Here we turn to 16 films that contain silver. Their surface energy and mean nearest-neighbour distance, as calculated with PET-OMAD-S in UPET, are listed in the table that follows.

| crystal | crystal structure | film | surface energy (J/m²) | mean nearest-neighbour distance (Å) |
|---|---|---|---|---|
| NiAg(10-10) | R-3m | 4.7 Å | 1.39 | 2.426 |
| CuAg(11-20) | R-3m | 6.9 Å | 1.37 | 2.565 |
| AgAu2(010) | Immm | 4.1 Å | 1.21 | 2.827 |
| NiAg3(111) | Cu3Au type | 11.3 Å | 1.16 | 2.708 |
| AgAu(101) | P4/mmm | 11.7 Å | 0.99 | 2.849 |
| Li2MgZnAg4(10-10) | R-3m | 5.3 Å | 0.95 | 2.643 |
| Zn2AgAu(110) | Heusler | 4.4 Å | 0.92 | 2.680 |
| In2Ag3BiO6(010) | C2/m | 15.3 Å | 0.84 | 2.088 |
| AgPtBi2(11-20) | P-3m1 | 8.9 Å | 0.72 | 2.753 |
| Li3Ag2(110) | P4/mmm | 8.9 Å | 0.63 | 2.686 |
| Na2AgSn(10-10) | P6_3/mmc | 4.2 Å | 0.54 | 2.926 |
| AgGaS2(110) | I-42d | 6.1 Å | 0.42 | 2.279 |
| In2AgAsSe2(100) | I-4m2 | 8.5 Å | 0.40 | 2.584 |
| InAgS2(110) | I-42d | 8.4 Å | 0.39 | 2.434 |
| KAgTe(100) | P4/nmm | 11.8 Å | 0.30 | 2.971 |
| AgSbTe2(11-20) | R-3m | 4.3 Å | 0.28 | 2.713 |

In this table, the mean nearest-neighbour distance and the surface energy show no clear relation to each other. Compare NiAg3(111) with AgSbTe2(11-20): their mean nearest-neighbour distance is almost the same, 2.708 Å against 2.713 Å, while their surface energy stands well apart, 1.16 J/m² against 0.28 J/m².